Using GPAW 26.7.0 with WC, the density, band gap and lattice parameter a were calculated for 6 crystals of space group P-3m1 that contain nitrogen, and the table below presents them side by side. The mean atomic mass requires no calculation of the crystal at all, since it follows from the formula.

```
crystal	density (g/cm³)	band gap (eV)	mean atomic mass (u)	a (Å)
YSc2N3	5.03	0.00	37	3.2527
Hf4Al2CN	10.34	0.00	99	3.2181
YIn2N3	7.62	0.95	60	3.3663
Ti4Al2CN	4.23	0.00	34	3.0114
YAl2N3	4.97	0.59	31	3.0849
YGa2N3	6.75	1.11	45	3.1864
```

Crystals with a higher mean atomic mass tend to have a higher density as well, although this is a tendency rather than a strict rule. A counterexample is provided by Ti4Al2CN, whose mean atomic mass of 34 u is higher than the 31 u of YAl2N3, while its density (4.23 g/cm³) is nevertheless lower than the 4.97 g/cm³ of YAl2N3. Comparing Ti4Al2CN with YAl2N3, we find that Ti4Al2CN is less dense even though its atoms are heavier on average. Its atoms simply take up more room, at 13.3 Å³ against 10.3 Å³, and since density is the mean atomic mass over the volume per atom, this difference in volume outweighs the difference in mass. Hf4Al2CN stands out with a density of 10.34 g/cm³, the highest in the table, while the density of Ti4Al2CN, at 4.23 g/cm³, is the lowest. A clear group trend appears in YAl2N3 4.97 g/cm³, YGa2N3 6.75 g/cm³, YIn2N3 7.62 g/cm³: as one element is exchanged for its heavier neighbour in the same group, the density grows at every step.